We calculated the formation energy, density of states near the Fermi level and volume per atom of 9 crystals of space group P4/mmm with optB86b-vdW, using VASP, and collected the results in the table.

| crystal | formation energy (eV/atom) | DOS within 0.2 eV of the Fermi level (states/eV per atom) | volume per atom (Å³) |
|---|---|---|---|
| TaCrC2 | -0.226 | 0.580 | 10.2 |
| TaMoC2 | -0.304 | 0.469 | 10.7 |
| TaWC2 | -0.232 | 0.406 | 10.8 |
| Ta2CoRu | -0.197 | 1.167 | 14.9 |
| Al5RhMo2 | -0.226 | 0.754 | 14.9 |
| Nb2CoRu | -0.089 | 1.115 | 15.1 |
| W5Mo3 | -0.004 | 0.485 | 15.7 |
| NiAu2Sn | -0.016 | 0.670 | 16.9 |
| AlIn3 | 0.084 | 0.449 | 24.3 |

The volume per atom ranges from 10.2 Å³ for TaCrC2 up to 24.3 Å³ for AlIn3. As a rule, the larger the volume per atom, the higher the formation energy, though not without exceptions.

An exception is TaWC2: its volume per atom is larger than that of TaCrC2 (10.8 Å³ against 10.2 Å³), yet its formation energy is lower (-0.232 eV/atom against -0.226 eV/atom). Take the 3 crystals that contain carbon. Their mean volume per atom is 10.6 Å³, against 17.0 Å³ for the others.